The table lists mean nearest-neighbour distance and density of states near the Fermi level for 10 elemental crystals, calculated with r2SCAN in GPAW.

```
crystal  structure  mean nearest-neighbour distance (Å)  DOS within 0.2 eV of the Fermi level (states/eV per atom)
Zn           I-43d                                2.661                                                      0.310
Cd            R-3m                                3.035                                                      0.327
Ga           I-43d                                2.800                                                      0.370
Ge           P-62m                                2.861                                                      0.447
Sn             bcc                                3.261                                                      0.551
Sn           P-62m                                3.213                                                      0.558
Sn           I-43d                                3.232                                                      0.561
Ca             bcc                                3.833                                                      1.446
Lu             hcp                                3.399                                                      1.665
Y             R-3m                                3.555                                                      1.713
```

Ca has the largest mean nearest-neighbour distance (3.833 Å), Zn the smallest mean nearest-neighbour distance (2.661 Å). On the whole, the mean nearest-neighbour distance is larger where the density of states near the Fermi level is higher. Ga is an exception: its density of states near the Fermi level is higher than that of Cd (0.370 states/eV per atom against 0.327 states/eV per atom), yet its mean nearest-neighbour distance is smaller (2.800 Å against 3.035 Å).